# Computed values of volume per atom and Debye temperature for crystals that contain lead

The table lists the volume per atom and Debye temperature of 13 crystals that contain lead, as calculated with PBEsol in VASP.

| crystal | structure | volume per atom (Å³) | elastic Debye temperature (K) |
|---|---|---|---|
| Pb3SeS2 | Immm | 26.613 | 221.0 |
| SrGe2PbO6 | Fm-3m | 11.199 | 568.1 |
| CsPbI3 | cubic perovskite | 49.103 | 112.2 |
| Pb2SeS | P4/mmm | 27.105 | 215.3 |
| SnPb4Se2S3 | I4/mmm | 26.420 | 223.8 |
| PbBr2 | fluorite | 32.043 | 135.2 |
| LiGaPb2O6 | P-31m | 11.845 | 399.8 |
| SiPb | NiAs type | 24.284 | 175.9 |
| Mg8GePb3 | Pm-3m | 25.180 | 263.3 |
| Si5Sn2Pb | Cmm2 | 25.352 | 299.5 |
| TaPbNO2 | P4/mmm | 13.240 | 451.9 |
| NaLi2Pb | Heusler | 20.936 | 218.1 |
| SrPbS2 | P4/mmm | 26.151 | 261.3 |

The Debye temperature is highest for SrGe2PbO6, at 568.1 K, and lowest for CsPbI3, at 112.2 K. In most cases, the crystals with a higher Debye temperature are those with a smaller volume per atom. An exception is found in SnPb4Se2S3 and SiPb: although the Debye temperature of SnPb4Se2S3 is higher (223.8 K against 175.9 K), its volume per atom is larger than that of SiPb (26.420 Å³ against 24.284 Å³). Similarly, Si5Sn2Pb and NaLi2Pb do not conform. The Debye temperature of Si5Sn2Pb, 299.5 K, is higher than the 218.1 K of NaLi2Pb. Even so, the volume per atom of Si5Sn2Pb (25.352 Å³) is larger than that of NaLi2Pb (20.936 Å³).

Calculations of this kind do not show whether all of these crystals can be made, and some of them exist only on paper.